## Table of maximum gap near the Fermi level and distance to the site's neighbours for point defects in crystals that contain germanium

The table below lists the maximum gap near the Fermi level and distance to the site's neighbours of 10 point defects in crystals that contain germanium, calculated with PBE in the unnamed plane-wave code.

<table>
<tr><th>crystal</th><th>crystal structure</th><th>defect</th><th>max. gap near the Fermi level (eV)</th><th>mean distance to neighbours (Å)</th></tr>
<tr><td>ScInSiGeO7</td><td>P1</td><td>F-doped, cell of 33 atoms</td><td>2.62</td><td>1.83</td></tr>
<tr><td>GeO2</td><td>C2/m</td><td>V-doped, cell of 36 atoms</td><td>1.65</td><td>1.89</td></tr>
<tr><td>Si3Ge3N8</td><td>P-6</td><td>C-doped, cell of 42 atoms</td><td>1.93</td><td>1.86</td></tr>
<tr><td>Si3Ge5</td><td>P3m1</td><td>As-doped, cell of 72 atoms</td><td>0.22</td><td>2.50</td></tr>
<tr><td>Ge3C5</td><td>P-43m</td><td>As-doped, cell of 64 atoms</td><td>1.04</td><td>1.96</td></tr>
<tr><td>SiGeSn2O8</td><td>Cmm2</td><td>In-doped, cell of 48 atoms</td><td>1.26</td><td>2.13</td></tr>
<tr><td>Si4GeSn</td><td>P3m1</td><td>Al-doped, cell of 24 atoms</td><td>0.22</td><td>2.46</td></tr>
<tr><td>Si3Ge</td><td>P3m1</td><td>5.56% As</td><td>0.33</td><td>2.45</td></tr>
<tr><td>SiGeO4</td><td>P2_1/c</td><td>Cr-doped, cell of 48 atoms</td><td>1.02</td><td>1.91</td></tr>
<tr><td>SiGe5AsP5</td><td>–</td><td>20% S, sheet</td><td>0.45</td><td>2.51</td></tr>
</table>

Crystals with a larger maximum gap near the Fermi level generally have a smaller distance to the site's neighbours, although the trend is not without exceptions. The tendency does not hold for In-doped SiGeSn2O8 and Cr-doped SiGeO4. The maximum gap near the Fermi level is 1.26 eV for In-doped SiGeSn2O8 and 1.02 eV for Cr-doped SiGeO4, while the distance to the site's neighbours is 2.13 Å and 1.91 Å respectively, so the distance to the site's neighbours of In-doped SiGeSn2O8 is larger. The 4 crystals that contain oxygen have a mean distance to the site's neighbours of 1.94 Å, compared with 2.29 Å for the rest. At 2.51 Å, the distance to the site's neighbours of SiGe5AsP5 with 20% S is the largest in the set. At the other end, F-doped ScInSiGeO7 has a distance to the site's neighbours of 1.83 Å.